## Calculated band gaps for crystals that contain aluminium

The values in the following table are the band gaps of 14 crystals that contain aluminium. I obtained them from PBEsol0 calculations carried out in PySCF. The structures used here had been relaxed beforehand with r2SCAN, not with the method of the calculations themselves. I did not calculate the mean atomic mass: it follows from the formula alone.

| crystal | mean atomic mass (u) | band gap (eV) |
|---|---|---|
| InAlSb2 (P3m1) | 96.33 | 1.49 |
| AlIn3Sb2As2 (C2) | 95.60 | 1.14 |
| AlIn2SbAs2 (I-4m2) | 88.04 | 1.15 |
| AlIn2SbAs2 (Imm2) | 88.04 | 1.10 |
| AlIn2SbP2 (I-4m2) | 73.39 | 1.62 |
| AlIn2SbP2 (Imm2) | 73.39 | 1.51 |
| AlInAs2 (P3m1) | 72.91 | 1.75 |
| AlIn3As2P2 (C2) | 72.90 | 1.85 |
| Al3Sb2As (P3m1) | 66.56 | 1.65 |
| Al2InAs3 (P3m1) | 65.59 | 2.19 |
| Al3AsP2 (P3m1) | 36.30 | 2.69 |
| GaAlN2 (P-4m2) | 31.18 | 4.79 |
| AlN (zinc blende) | 20.49 | 5.20 |
| AlN (wurtzite) | 20.49 | 6.28 |

A higher mean atomic mass mostly goes with a smaller band gap in this table. Compare InAlSb2 and AlIn2SbAs2 (Imm2). Although the mean atomic mass of InAlSb2 (96.33 u) is higher than that of AlIn2SbAs2 (Imm2) (88.04 u), the band gap of InAlSb2 (1.49 eV) is larger than that of AlIn2SbAs2 (Imm2) (1.10 eV).

The band gap ranges from 1.10 eV for AlIn2SbAs2 (Imm2) to 6.28 eV for AlN (wurtzite). Taking only the 3 crystals that contain nitrogen, I get a mean band gap of 5.42 eV. For the rest the mean is 1.65 eV.